## Formation energy and minimum direct gap of crystals that contain bismuth

This table covers 9 crystals that contain bismuth. Listed are formation energy and minimum direct gap, calculated at the PBE+D3(BJ) level with VASP 6.6.1.

```
crystal      structure  formation energy (eV/atom)  minimum direct gap (eV)
NaBiCl4           C2/m                       -1.37                      2.8
BiSbI3Cl3           P3                       -0.86                      2.2
Bi2I5Br             Cm                       -0.81                      2.2
BiSbS2I2        Pmn2_1                       -0.59                      1.7
Bi3SbS6            R3m                       -0.43                      0.4
Bi2Se3            R-3m                       -0.40                      0.2
InBi2SbSe6         R3m                       -0.39                      0.3
Bi5SbTe5Se4       P3m1                       -0.28                      0.3
BiSb3Te3Se3         Pm                       -0.24                      0.2
```

The table shows a tendency for minimum direct gap to be smaller where formation energy is higher. An exception: Bi5SbTe5Se4 has a formation energy of -0.28 eV/atom against -0.40 eV/atom for Bi2Se3, so the higher value, but a minimum direct gap of 0.3 eV against 0.2 eV, which is larger. At the top of the formation energy range is BiSb3Te3Se3 with -0.24 eV/atom. At the bottom is NaBiCl4 with -1.37 eV/atom. Averaged over the 4 crystals that contain selenium, formation energy is -0.33 eV/atom. Over the other crystals it is -0.81 eV/atom.